### Computed effective hole mass and band gap of selected crystals of three elements

For this report I calculated the effective hole mass and band gap of 12 crystals of three elements, using PBE in CP2K, and the results are gathered in the table below. The crystal structures had already been relaxed with PBEsol before these calculations were done.

| crystal | structure | hole mass (mₑ) | band gap (eV) |
|---|---|---|---|
| Cd6Te5Se | P3m1 | 0.2 | 0.5 |
| Cs3Bi7Se12 | Cm | 0.3 | 0.6 |
| SrWSe4 | I4_1/a | 1.0 | 0.6 |
| Ga5InN6 | Cm | 0.4 | 1.3 |
| Zn2CdS3 | P3m1 | 0.5 | 1.5 |
| MgZn3Se4 | Pm | 0.3 | 1.5 |
| Ca3VO4 | Pm-3m | 3.4 | 1.6 |
| BaTa2O6 | Pbam | 1.7 | 2.9 |
| Ca6SnO8 | Fm-3m | 1.0 | 3.3 |
| K2TeO3 | P-3 | 2.1 | 3.4 |
| Al2PbO4 | Ama2 | 1.6 | 4.0 |
| Si3CO8 | C2 | 2.1 | 6.4 |

The band gap is largest for Si3CO8, at 6.4 eV, and smallest for Cd6Te5Se, at 0.5 eV. Broadly speaking, the effective hole mass and the band gap rise together, though there are some exceptions. Ca3VO4 and Al2PbO4 are a case where the tendency fails, since Ca3VO4 has the larger effective hole mass (3.4 mₑ compared with 1.6 mₑ) but a band gap that is smaller (1.6 eV compared with 4.0 eV). Another case that does not fit is SrWSe4 against MgZn3Se4. Although SrWSe4 has the larger effective hole mass, at 1.0 mₑ rather than 0.3 mₑ, its band gap of 0.6 eV is smaller than the 1.5 eV calculated for MgZn3Se4. If the table is split into the 6 crystals that contain oxygen and the remainder, the mean band gap is 3.6 eV for the first group and 1.0 eV for the second.